Films with (10-10) faces: electron affinity and band gap

The table lists the electron affinity and band gap of 14 films with (10-10) faces. All values were calculated with PBE in CP2K 2026.2. The crystal structures were relaxed beforehand with PBEsol.

```json
[
  {"crystal": "ZnO(10-10)", "crystal structure": "wurtzite", "film": "11.2 Å", "electron affinity (eV)": 4.9, "band gap (eV)": 0.952},
  {"crystal": "LiAgCl2(10-10)", "crystal structure": "R-3m", "film": "6.5 Å", "electron affinity (eV)": 4.6, "band gap (eV)": 1.389},
  {"crystal": "ScGa2InO6(10-10)", "crystal structure": "P-3m1", "film": "5.7 Å", "electron affinity (eV)": 4.6, "band gap (eV)": 2.124},
  {"crystal": "HgSe(10-10)", "crystal structure": "P3_121", "film": "9.8 Å", "electron affinity (eV)": 4.5, "band gap (eV)": 1.020},
  {"crystal": "Cd3Hg3TeSe2S3(10-10)", "crystal structure": "P31m", "film": "6.4 Å", "electron affinity (eV)": 4.1, "band gap (eV)": 1.524},
  {"crystal": "Pb2SeS(10-10)", "crystal structure": "R-3m", "film": "3.7 Å", "electron affinity (eV)": 3.7, "band gap (eV)": 0.587},
  {"crystal": "CdS(10-10)", "crystal structure": "wurtzite", "film": "3.6 Å", "electron affinity (eV)": 3.6, "band gap (eV)": 2.067},
  {"crystal": "MgZnO2(10-10)", "crystal structure": "R-3m", "film": "4.3 Å", "electron affinity (eV)": 3.2, "band gap (eV)": 0.852},
  {"crystal": "Ge(10-10)", "crystal structure": "P6_3/mmc", "film": "10.4 Å, H-capped", "electron affinity (eV)": 3.1, "band gap (eV)": 0.733},
  {"crystal": "ZrSiC2(10-10)", "crystal structure": "P6_3mc", "film": "8.5 Å", "electron affinity (eV)": 2.9, "band gap (eV)": 0.208},
  {"crystal": "LiBr(10-10)", "crystal structure": "wurtzite", "film": "7.2 Å", "electron affinity (eV)": 2.1, "band gap (eV)": 5.028},
  {"crystal": "BaSr2O3(10-10)", "crystal structure": "P-3m1", "film": "12.8 Å", "electron affinity (eV)": 2.0, "band gap (eV)": 0.528},
  {"crystal": "SiC(10-10)", "crystal structure": "wurtzite", "film": "8.0 Å, H-capped", "electron affinity (eV)": 1.9, "band gap (eV)": 3.082},
  {"crystal": "CsRbCl2(10-10)", "crystal structure": "P-3m1", "film": "12.0 Å", "electron affinity (eV)": 1.7, "band gap (eV)": 4.527}
]
```

Of all crystals listed, ZnO(10-10) has the largest electron affinity (4.9 eV). CsRbCl2(10-10) has the smallest electron affinity (1.7 eV). Knowing the band gap of a crystal in this table does not help predict its electron affinity.